# Band gap, formation energy and mean nearest-neighbour distance of crystals that contain phosphorus

Logged here are 11 crystals that contain phosphorus with their band gap, formation energy and mean nearest-neighbour distance, computed at the N12 level using VASP 6.6.1. No calculation was needed for the mean atomic mass, which is fixed by the formula.

<table>
<tr><th>crystal</th><th>band gap (eV)</th><th>formation energy (eV/atom)</th><th>mean atomic mass (u)</th><th>mean nearest-neighbour distance (Å)</th></tr>
<tr><td>Al3As2P (Imm2)</td><td>1.5</td><td>-0.39</td><td>43.63</td><td>2.3746</td></tr>
<tr><td>Zn2Si2As3P (C2)</td><td>1.3</td><td>-0.20</td><td>55.33</td><td>2.3072</td></tr>
<tr><td>LiIn3P2Te2 (P-4m2)</td><td>0.8</td><td>-0.33</td><td>83.57</td><td>2.6107</td></tr>
<tr><td>NaIn3P2Te2 (P-4m2)</td><td>0.4</td><td>-0.30</td><td>85.57</td><td>2.6686</td></tr>
<tr><td>ZnSnSbP (Cc)</td><td>0.3</td><td>-0.08</td><td>84.21</td><td>2.4719</td></tr>
<tr><td>KIn3P2Te2 (P-4m2)</td><td>0.3</td><td>-0.31</td><td>87.59</td><td>2.7119</td></tr>
<tr><td>Zn2Sn2As3P (C2)</td><td>0.2</td><td>-0.16</td><td>77.99</td><td>2.4382</td></tr>
<tr><td>In6Sb3As2P (Cm)</td><td>0.0</td><td>-0.07</td><td>102.92</td><td>2.6523</td></tr>
<tr><td>In6Bi2Sb3P (Cm)</td><td>0.0</td><td>0.02</td><td>125.26</td><td>2.7476</td></tr>
<tr><td>In6Sb3PN2 (Cm)</td><td>0.0</td><td>0.31</td><td>92.77</td><td>2.4189</td></tr>
<tr><td>Zn2Pb2As3P (C2)</td><td>0.0</td><td>0.05</td><td>100.11</td><td>2.4638</td></tr>
</table>

In the series LiIn3P2Te2 0.8 eV, NaIn3P2Te2 0.4 eV, KIn3P2Te2 0.3 eV, only one element is swapped for the next one down its group, and the band gap decreases at every step. By and large, the band gap falls as the formation energy rises. Crystals whose formation energy is higher tend to have a band gap that is smaller. It does not hold for Zn2Si2As3P against KIn3P2Te2: formation energy -0.20 eV/atom against -0.31 eV/atom, but band gap 1.3 eV against 0.3 eV, so the band gap of Zn2Si2As3P is larger.